**Calculated minimum direct gap, effective hole mass and effective electron mass of crystals of four elements**

This section reports the minimum direct gap, effective hole mass and effective electron mass of 11 crystals of four elements. The values were computed at the PBEsol level using SIESTA 5.4.2. The structures were not relaxed at the level used here. They were relaxed beforehand with PBE.

| crystal | minimum direct gap (eV) | hole mass (mₑ) | electron mass (mₑ) |
|---|---|---|---|
| Ga3In4BN8 (Pm) | 0.354 | 0.2 | 0.075 |
| Zn2In2CdO6 (R3m) | 0.442 | 1.6 | 0.104 |
| Zn7HgSe4S4 (Pm) | 1.125 | 0.3 | 0.111 |
| Al2Cu2TeSe3 (C2) | 0.926 | 0.3 | 0.114 |
| SiGeSn2O8 (Immm) | 0.833 | 1.4 | 0.195 |
| AlInCdO4 (R3m) | 0.974 | 2.8 | 0.198 |
| GaInB2N4 (P3m1) | 0.987 | 0.7 | 0.331 |
| YSc3InN5 (R3m) | 1.289 | 0.4 | 0.339 |
| Li3AgBrCl3 (I4mm) | 3.274 | 1.3 | 0.376 |
| LaLuAl2O6 (I-42m) | 3.784 | 1.1 | 0.722 |
| TaAlSi2O8 (I-4m2) | 4.050 | 1.9 | 1.221 |

A larger effective electron mass usually goes together with a larger minimum direct gap in this table. The tendency does not hold for SiGeSn2O8 and Zn7HgSe4S4: SiGeSn2O8 has the larger effective electron mass, 0.195 mₑ against 0.111 mₑ, but a smaller minimum direct gap, 0.833 eV against 1.125 eV. The mean minimum direct gap is 0.809 eV for the 5 crystals that contain indium. It is 2.332 eV for all other crystals in the table.